The rows hold 13 crystals that contain boron. Their band gap and volume per atom are calculated values, obtained with mBEEF in VASP 6.6.1.

\begin{tabular}{lrrr}
\hline
crystal & structure & band gap (eV) & volume per atom (Å³) \\
\hline
Hf3B2 & P4/mbm & 0.0 & 14.11 \\
HfNb5B4 & P4/m & 0.0 & 12.67 \\
RuB2 & P6\_3/mmc & 0.0 & 8.73 \\
Hf3Nb3B4 & Amm2 & 0.0 & 13.24 \\
Hf5NbB4 & P4/m & 0.0 & 13.85 \\
OsB2 & P6\_3/mmc & 0.0 & 8.84 \\
Mo3B2 & P4/mbm & 0.0 & 11.20 \\
Mn2B & I4/mcm & 0.0 & 8.40 \\
GaAg2BSe4 & I-4 & 1.3 & 22.27 \\
BP & wurtzite & 1.4 & 11.51 \\
B2AsP & P-4m2 & 1.5 & 12.51 \\
GaAg2BS4 & I-4 & 2.2 & 18.92 \\
Na2BH4ClO4 & P4/nmm & 5.9 & 10.35 \\
\hline
\end{tabular}

The volume per atom does not follow the band gap in any clear way. No crystal in the table exceeds GaAg2BSe4 in volume per atom, at 22.27 Å³. None falls below Mn2B, at 8.40 Å³.